Here we look at 8 crystals of space group Fm-3m. Their minimum direct gaps were calculated with HSE06, using VASP, and are collected in the table. A relaxation with r2SCAN preceded these calculations and provided the crystal structures. The mean atomic mass in the table is simply derived from the formula of each crystal.

| crystal | mean atomic mass (u) | minimum direct gap (eV) |
|---|---|---|
| Rb2PtI6 | 125 | 1.22 |
| Cs2InAgI6 | 125 | 0.19 |
| Ba2ZrTiSe6 | 89 | 0.28 |
| Ba2ZnWS6 | 72 | 0.54 |
| BaSrHf2O6 | 68 | 5.22 |
| Ba2YSbO6 | 58 | 5.68 |
| Ba2MgMoO6 | 49 | 3.47 |
| Sr2NbGaO6 | 43 | 4.86 |

The minimum direct gap ranges from 0.19 eV for Cs2InAgI6 up to 5.68 eV for Ba2YSbO6. Crystals with a higher mean atomic mass mostly have a smaller minimum direct gap. Not every pair follows this. Although BaSrHf2O6 has a higher mean atomic mass than Ba2MgMoO6 (68 u against 49 u), its minimum direct gap is larger (5.22 eV against 3.47 eV). If we separate the 4 crystals that contain oxygen from the rest, the mean minimum direct gap is 4.81 eV for the first group and 0.56 eV for the second.